Calculated volume per atom and density of states near the Fermi level of crystals of space group C222

For 12 crystals of space group C222 we compute the volume per atom and density of states near the Fermi level with PBE in VASP 6.6.1. The table gives the values.

```
crystal      volume per atom (Å³)  DOS within 0.2 eV of the Fermi level (states/eV per atom)
TiCr2Si6                     12.7                                                       0.58
TaW2Si6                      13.9                                                       0.25
Ta2MoSi6                     14.3                                                       0.31
Hf2CoRu3Si4                  15.0                                                       0.45
Zr2CrSi6                     15.2                                                       0.35
Ti2NbGe6                     16.2                                                       0.35
Ta2NbGe6                     16.4                                                       0.39
WGe2O6                       20.6                                                       0.19
In2SbP                       24.8                                                       0.44
AuPdSn8                      25.6                                                       0.42
Cd3Te2Se                     30.3                                                       0.01
AuBi8Sb                      32.4                                                       0.58
```

For these crystals, knowing the density of states near the Fermi level tells us little about the volume per atom.